This entry collects 13 phosphorus-doped crystals. For each one I list the change in volume per atom and distance to the site's neighbours, calculated in UPET at the PET-MAD-S 1.6 level.

<table>
<tr><th>crystal</th><th>crystal structure</th><th>defect</th><th>change in volume (%)</th><th>mean distance to neighbours (Å)</th></tr>
<tr><td>Ti3AlC</td><td>Pm-3m</td><td>P-doped, cell of 35 atoms</td><td>3.700</td><td>2.2826</td></tr>
<tr><td>TiC</td><td>rock salt</td><td>P-doped, cell of 32 atoms</td><td>2.699</td><td>2.3157</td></tr>
<tr><td>WB3</td><td>R-3m</td><td>P-doped, cell of 32 atoms</td><td>2.668</td><td>1.8773</td></tr>
<tr><td>NbSi4C5</td><td>Imm2</td><td>P-doped, cell of 50 atoms</td><td>2.180</td><td>2.1835</td></tr>
<tr><td>MgB2</td><td>P6/mmm</td><td>P-doped, cell of 72 atoms</td><td>1.707</td><td>1.9187</td></tr>
<tr><td>Ge7Sn</td><td>Cm</td><td>P-doped, cell of 32 atoms</td><td>-0.041</td><td>2.4770</td></tr>
<tr><td>Cd3SeS2</td><td>Cm</td><td>P-doped, cell of 36 atoms</td><td>-0.366</td><td>2.4803</td></tr>
<tr><td>Si3Ge2SnC2</td><td>Pmm2</td><td>P-doped, +3% biaxial strain in the (001) plane, cell of 32 atoms</td><td>-0.418</td><td>2.3881</td></tr>
<tr><td>BaZn2As2</td><td>I4/mmm</td><td>P-doped, cell of 25 atoms</td><td>-0.784</td><td>2.4703</td></tr>
<tr><td>Zn3Hg3Se2S4</td><td>P3m1</td><td>P-doped, cell of 36 atoms</td><td>-0.991</td><td>2.4231</td></tr>
<tr><td>Zn6TeSe3S2</td><td>P2</td><td>P-doped, cell of 24 atoms</td><td>-1.274</td><td>2.3260</td></tr>
<tr><td>Si3Sn2</td><td>R-3m</td><td>P-doped, cell of 30 atoms</td><td>-2.067</td><td>2.4854</td></tr>
<tr><td>CdSn2Te2Se</td><td>P3m1</td><td>P-doped, cell of 24 atoms</td><td>-2.668</td><td>2.8370</td></tr>
</table>

I get the smallest distance to the site's neighbours for P-doped WB3 (1.8773 Å) and the largest distance to the site's neighbours for P-doped CdSn2Te2Se (2.8370 Å). Crystals with a larger distance to the site's neighbours mostly have a smaller change in volume per atom, though not in every case. I note P-doped Ge7Sn as an exception. Against P-doped Zn6TeSe3S2, it has the larger distance to the site's neighbours (2.4770 Å against 2.3260 Å), while its change in volume per atom is larger (-0.041 % against -1.274 %).